This table covers 9 films with (100) faces that contain nickel. The columns give mean nearest-neighbour distance and net spin moment per atom, calculated with PBE in VASP.

| crystal | crystal structure | film | mean nearest-neighbour distance (Å) | net moment per atom (μB) |
|---|---|---|---|---|
| Na2Ni2Au(100) | – | 7 Å, Ni at the surface | 2.635 | 0.299 |
| Ni3Pt2(100) | C2/m | 11.2 Å | 2.565 | 0.598 |
| Ni5Pd(100) | C2/m | 6.2 Å | 2.504 | 0.657 |
| Co3Ni2RhIr2(100) | – | 10 Å, Rh at the surface | 2.500 | 1.052 |
| Fe2Ni2Pt(100) | – | 7 Å, Pt at the surface | 2.474 | 1.496 |
| AlCo3Ni2Ir2(100) | – | 10 Å, Al at the surface | 2.472 | 0.757 |
| Fe2CoNi2(100) | – | 7 Å, Co at the surface | 2.431 | 1.692 |
| FeNi2(100) | I4/mmm | 3.8 Å | 2.377 | 1.452 |
| FeNi(100) | P4/nmm | 3.7 Å | 2.360 | 1.827 |

FeNi(100) has the largest net spin moment per atom in the table, 1.827 μB. The smallest net spin moment per atom belongs to Na2Ni2Au(100), with 0.299 μB. Crystals with a larger net spin moment per atom mostly have a smaller mean nearest-neighbour distance. Co3Ni2RhIr2(100) does not follow this. Its net spin moment per atom is larger than that of AlCo3Ni2Ir2(100), 1.052 μB against 0.757 μB. Yet its mean nearest-neighbour distance is larger: 2.500 Å against 2.472 Å. The crystals that contain iron number 4. Their net spin moment per atom is 1.617 μB on average, against 0.673 μB for the others.